Using Quantum ESPRESSO and WC, we calculated the band gaps for 19 crystals that contain oxygen, and the table shows the results. The atomic positions and cell shapes come from an earlier relaxation with PBEsol. Mean atomic masses need no calculations of this kind, since the formula fixes them.

| crystal | structure | mean atomic mass (u) | band gap (eV) |
|---|---|---|---|
| ReMoO6 | P4/nmm | 47 | 0.0 |
| BaMoO3 | cubic perovskite | 56 | 0.0 |
| CaMoO3 | cubic perovskite | 37 | 0.0 |
| NaLaTa2O6 | Fm-3m | 62 | 0.0 |
| SnO2 | C2/c | 50 | 0.7 |
| GeSnO4 | I-4m2 | 43 | 1.2 |
| BaTi2PbO6 | Fm-3m | 54 | 1.9 |
| K8TiPbO8 | P1 | 39 | 2.0 |
| Sc2GaInO6 | P-3m1 | 37 | 2.1 |
| Ba2ZrTiO6 | P4/mmm | 51 | 2.3 |
| BaHgO2 | R-3m | 92 | 2.4 |
| HfSnO4 | P2_1/c | 60 | 2.5 |
| Hf2ZnCdO6 | R3 | 63 | 3.3 |
| LaAlO3 | cubic perovskite | 43 | 3.4 |
| Hf4Zn3SnO12 | Im-3 | 61 | 3.5 |
| ZrHfO4 | P2_1/c | 56 | 3.7 |
| HfO2 | fluorite | 70 | 3.9 |
| ScGaSi2O7 | C2 | 26 | 4.2 |
| Y2O3 | R-3c | 45 | 4.4 |

Whatever the mean atomic mass, the band gap seems to go its own way in this table. NaLaTa2O6 and Hf4Zn3SnO12 have nearly the same mean atomic mass, 62 u and 61 u, but clearly different band gaps: 0.0 eV against 3.5 eV.